Crystals of space group P-6m2: maximum atomic spin moment and density of states near the Fermi level

Below you find the maximum atomic spin moment and density of states near the Fermi level of 8 crystals of space group P-6m2. None of these values were measured. They were calculated with LDA in PySCF 2.15.1. The structures used here were not relaxed with the same method. They were relaxed beforehand with PBE+D3(BJ). Note the mean atomic mass in the table. It depends only on the formula and is not a calculation result.

```
crystal    max. spin moment of an atom (μB)  mean atomic mass (u)  DOS within 0.2 eV of the Fermi level (states/eV per atom)
ReTeS                                  0.00                   115                                                      0.850
ReWSe4                                 0.00                   114                                                      0.562
ReWSe2S2                               0.00                    99                                                      0.530
TiReTe2S2                              0.35                    92                                                      0.777
ReMoSe2S2                              0.00                    84                                                      0.557
VWSe2S2                                0.87                    76                                                      0.321
VSeS                                   0.61                    54                                                      0.786
VMoS4                                  0.30                    46                                                      0.480
```

A pattern appears when we sort by mean atomic mass. As the mean atomic mass becomes higher, the maximum atomic spin moment mostly becomes smaller. Some crystals may break the pattern. Take VWSe2S2 and VMoS4 as a counterexample. Their mean atomic mass values are 76 u and 46 u. Their maximum atomic spin moment values are 0.87 μB and 0.30 μB. So VWSe2S2 has the higher mean atomic mass, but its maximum atomic spin moment is larger. Let us compare averages. The 5 crystals that contain rhenium have a mean maximum atomic spin moment of 0.07 μB. The rest have a mean maximum atomic spin moment of 0.59 μB.